# Results for single layers that contain selenium: mean nearest-neighbour distance and minimum direct gap

The table lists the mean nearest-neighbour distance and minimum direct gap of 12 single layers that contain selenium, as calculated with r2SCAN in GPAW 26.7.0.

| crystal | mean nearest-neighbour distance (Å) | minimum direct gap (eV) |
|---|---|---|
| Sc2TeSe2 | 2.7422 | 1.4 |
| Ge2Se3S | 2.4872 | 0.4 |
| HgSnTeSe | 2.6961 | 1.7 |
| Y2TeSe2 | 2.8916 | 2.1 |
| Al4Se3S | 2.4019 | 2.4 |
| WMoTeSe3 | 2.5619 | 1.4 |
| GaSbTe2Se | 2.8075 | 1.2 |
| TaReSe2S2 | 2.4413 | 1.5 |
| GeSnTeSe | 2.6763 | 1.4 |
| Al2TeSe | 2.5543 | 2.5 |
| PtMoTeSe3 | 2.5093 | 0.4 |
| ScBiTeSe2 | 2.8398 | 1.9 |

No clear relation between the minimum direct gap and the mean nearest-neighbour distance is seen in this table.